Computed elastic constant C44 and mean nearest-neighbour distance, crystals of three elements

The table lists the elastic constant C44 and mean nearest-neighbour distance of 12 crystals of three elements, calculated with SevenNet-l3i5 in SevenNet 0.13.0.

<table>
<tr><th>crystal</th><th>structure</th><th>C44 (GPa)</th><th>mean nearest-neighbour distance (Å)</th></tr>
<tr><td>GaCuO2</td><td>P3m1</td><td>15</td><td>1.908</td></tr>
<tr><td>Si5Ge2C3</td><td>P3m1</td><td>7</td><td>2.099</td></tr>
<tr><td>CoCuPt2</td><td>I-4m2</td><td>78</td><td>2.643</td></tr>
<tr><td>SrMg4Ti</td><td>P-6m2</td><td>8</td><td>2.978</td></tr>
<tr><td>TiIrO4</td><td>I-4m2</td><td>26</td><td>1.975</td></tr>
<tr><td>BSbO4</td><td>I4_1/amd</td><td>121</td><td>1.592</td></tr>
<tr><td>CsRbBr2</td><td>P4/mmm</td><td>3</td><td>3.702</td></tr>
<tr><td>Mg2Cu3Au</td><td>R-3m</td><td>27</td><td>2.659</td></tr>
<tr><td>NbMnFe4</td><td>P-6m2</td><td>66</td><td>2.471</td></tr>
<tr><td>TiAlSb2</td><td>P-4m2</td><td>13</td><td>2.709</td></tr>
<tr><td>InCoAu</td><td>P6_3/mmc</td><td>2</td><td>2.674</td></tr>
<tr><td>Ca6MgTl</td><td>R-3m</td><td>2</td><td>3.492</td></tr>
</table>

Crystals with a higher elastic constant C44 mostly have a smaller mean nearest-neighbour distance. An exception: CoCuPt2 has a higher elastic constant C44 than GaCuO2 (78 GPa against 15 GPa), and still its mean nearest-neighbour distance of 2.643 Å is larger than that of GaCuO2, 1.908 Å.